# Calculated minimum direct gaps of crystals of two elements

Calculated values (r2SCAN, VASP) of the minimum direct gaps for 10 crystals of two elements follow. All calculations use structures relaxed earlier with PBE+D3(BJ). The mean atomic mass is not a calculated result. It follows from the formula.

```
crystal            minimum direct gap (eV)  mean atomic mass (u)
CrO3 (Ama2)                            2.2                  25.0
Al2S3 (P-3m1)                          2.2                  30.0
MgCl2 (R-3m)                           6.4                  31.7
ZnO (P4_2/mnm)                         1.2                  40.7
Ga2S3 (P-3m1)                          1.0                  47.1
GaS (P6_3/mmc)                         2.1                  50.9
In2S3 (P-3m1)                          1.4                  65.2
ZrSe2 (CdI2 type)                      1.2                  83.1
CdBr2 (P-3m1)                          3.4                  90.7
HgS (P3_221)                           1.5                 116.3
```

Of all entries, MgCl2 has the largest minimum direct gap, at 6.4 eV, and Ga2S3 the smallest, at 1.0 eV. Mean atomic mass does not follow minimum direct gap in any clear way across these crystals. In the series Al2S3 2.2 eV, Ga2S3 1.0 eV, In2S3 1.4 eV, the minimum direct gap shows no steady trend down the group.